Here 8 crystals of space group Imma appear with their bulk modulus, mean nearest-neighbour distance and density, each computed with PBEsol using the unnamed plane-wave code.

| crystal | bulk modulus (GPa) | mean nearest-neighbour distance (Å) | density (g/cm³) |
|---|---|---|---|
| TiTaC | 199 | 2.110 | 10.11 |
| Si2Ge | 85 | 2.372 | 3.42 |
| InRuPb | 100 | 2.785 | 10.58 |
| TiTaW | 211 | 2.737 | 13.73 |
| Si2Sn | 70 | 2.452 | 3.99 |
| Ca3GeO | 62 | 2.489 | 3.40 |
| MgCoGeO4 | 169 | 1.928 | 5.08 |
| TiMoN | 233 | 2.021 | 7.42 |

Ca3GeO shows the lowest bulk modulus, 62 GPa, and TiMoN the highest, 233 GPa. The table shows a tendency for the bulk modulus to increase with the density.

InRuPb breaks the pattern relative to TiMoN. Its density is higher (10.58 g/cm³ against 7.42 g/cm³), and still its bulk modulus is lower (100 GPa against 233 GPa). We split the table: the 3 crystals that contain titanium average 214 GPa in bulk modulus, the others 97 GPa.